**Volume per atom and density calculated for crystals that contain yttrium**

Calculations with LDA in CP2K provided the volume per atom and density of the 10 crystals that contain yttrium listed here. Only the chemical formula is needed for the mean atomic mass, so it is not a result of the calculations.

| crystal | structure | volume per atom (Å³) | density (g/cm³) | mean atomic mass (u) |
|---|---|---|---|---|
| YMg | CsCl type | 25.9 | 3.6 | 57 |
| Y3AlCdS7 | P6_3 | 19.8 | 4.4 | 53 |
| YSc4N5 | C2/m | 11.5 | 4.9 | 34 |
| YI3 | R-3 | 39.1 | 5.0 | 117 |
| YVO4 | I4_1/a | 11.3 | 5.0 | 34 |
| YGaN2 | Pmc2_1 | 13.9 | 5.6 | 47 |
| LaYGeI2 | P2/m | 32.9 | 5.6 | 111 |
| YAlIn2N4 | I-4 | 14.3 | 5.8 | 50 |
| YNi4B | P6/mmm | 11.6 | 8.0 | 56 |
| YNi5 | P6/mmm | 12.6 | 8.4 | 64 |

As a tendency, the mean atomic mass is higher for the crystals with a larger volume per atom. Y3AlCdS7 does not follow this tendency: its volume per atom is larger than that of YNi5 (19.8 Å³ compared with 12.6 Å³), yet its mean atomic mass is lower (53 u compared with 64 u). The same holds for YGaN2 relative to YNi4B: the volume per atom is larger for YGaN2 (13.9 Å³ vs. 11.6 Å³), whereas the mean atomic mass is lower (47 u vs. 56 u). Among these crystals, the volume per atom is largest for YI3, at 39.1 Å³, and smallest for YVO4, at 11.3 Å³. The mean volume per atom is 13.2 Å³ for the 3 crystals that contain nitrogen and 21.9 Å³ for all others.